# Calculated formation energies for crystals of space group P3m1 that contain tellurium

PBEsol calculations in Quantum ESPRESSO supplied the formation energies of the 9 crystals of space group P3m1 that contain tellurium in the following table. Unlike the other quantities, the mean atomic mass requires no calculation beyond the formula.

```
crystal	mean atomic mass (u)	formation energy (eV/atom)
Cd4HgTe5	128.82	-0.3093
ZnCd3Te4	114.13	-0.3539
Mg2Hg4Te3Se3	122.56	-0.4168
Cd5HgTeSe5	107.09	-0.4512
TiPtTe2Se2	109.35	-0.6153
Mg2Cd4Te3Se3	93.16	-0.6250
Mg2Zn4Te3Se3	77.49	-0.6474
Mg2TeSe	63.80	-0.9973
Mg6TeSeS4	40.05	-1.2565
```

Of the crystals in the table, Cd4HgTe5 has the highest formation energy, at −0.3093 eV/atom, and Mg6TeSeS4 the lowest, at −1.2565 eV/atom. On the whole, the formation energy is higher where the mean atomic mass is higher. The tendency fails for Mg2Hg4Te3Se3 relative to ZnCd3Te4: the mean atomic mass is higher for Mg2Hg4Te3Se3 (122.56 u, as against 114.13 u), whereas the formation energy is lower (−0.4168 eV/atom, as against −0.3539 eV/atom). A mean formation energy of −0.3924 eV/atom is found for the 3 crystals that contain mercury, and of −0.7492 eV/atom for the rest.